Computed formation energy and volume per atom for crystals of four elements

Calculated with PBEsol in VASP 6.6.1, the formation energy and volume per atom of 14 crystals of four elements are collected in the table below.

| crystal | formation energy (eV/atom) | volume per atom (Å³) |
|---|---|---|
| Cd2Ge2Te3Se (Pmmm) | −0.19 | 25.4 |
| InAg2BSe4 (I-4) | −0.21 | 22.8 |
| MgAgHgSn (F-43m) | −0.05 | 21.1 |
| Zn2Cd2TeS3 (Pmmm) | −0.34 | 20.0 |
| CuAuPd2Sn2 (P-3m1) | −0.28 | 16.8 |
| Cr2AlCuS6 (R3) | −0.64 | 16.5 |
| Ba2ZrTiO6 (Amm2) | −3.30 | 13.9 |
| Ta3W3B2P2 (Amm2) | −0.45 | 13.2 |
| CaSn2PbO6 (Amm2) | −1.93 | 13.2 |
| MgZn2HgO4 (Pm) | −1.45 | 13.1 |
| NaAuH2O2 (Pm) | −0.70 | 10.8 |
| TaNbWC3 (I4mm) | −0.38 | 10.7 |
| Al2B2AsN3 (P3m1) | −0.72 | 10.3 |
| ZrTiMo4N6 (P-3m1) | −0.96 | 10.1 |

Taken over the whole table, a higher formation energy is mostly found together with a larger volume per atom. Compare Ba2ZrTiO6 and TaNbWC3. Although the volume per atom of Ba2ZrTiO6 is larger (13.9 Å³ against 10.7 Å³), its formation energy (−3.30 eV/atom) is lower than the −0.38 eV/atom of TaNbWC3.